## Computed density of states near the Fermi level and degree of spin polarisation near the Fermi level for a set of crystals that contain iron

For 10 crystals that contain iron, the density of states near the Fermi level and degree of spin polarisation near the Fermi level were calculated with vdW-DF-cx using VASP, and the results are collected in the table below. Before these calculations, all structures had been relaxed with PBE. The mean atomic mass in the table is not a calculated result but follows directly from the chemical formula.

| crystal | structure | mean atomic mass (u) | DOS within 0.2 eV of the Fermi level (states/eV per atom) | degree of spin polarisation (%) |
|---|---|---|---|---|
| FeGe | P2_13 | 64.2 | 0.89 | 71 |
| FeRu | CsCl type | 78.5 | 1.43 | 17 |
| Ga2FeCo | Pmc2_1 | 63.6 | 0.86 | 51 |
| La2AlFeO6 | P4/mmm | 45.7 | 0.28 | 58 |
| Fe7NiN2 | P4/mmm | 47.8 | 1.02 | 46 |
| FeB | Pnma | 33.3 | 0.81 | 76 |
| Ba2FeMoO6 | Fm-3m | 52.2 | 0.21 | 100 |
| Al2FeCo | Pmc2_1 | 42.2 | 0.88 | 48 |
| FePb | P2_13 | 131.5 | 1.17 | 58 |
| FeCoB2 | Pmc2_1 | 34.1 | 0.58 | 61 |

The density of states near the Fermi level and the degree of spin polarisation near the Fermi level broadly move in opposite directions: crystals with a higher density of states near the Fermi level mostly show a lower degree of spin polarisation near the Fermi level. Compare FeGe with La2AlFeO6: the former has the higher density of states near the Fermi level, at 0.89 states/eV per atom against 0.28 states/eV per atom, but its degree of spin polarisation near the Fermi level of 71 % is higher than the 58 % of La2AlFeO6. At 100 %, the degree of spin polarisation near the Fermi level of Ba2FeMoO6 is the highest in the set. At the other end, FeRu has a degree of spin polarisation near the Fermi level of 17 %.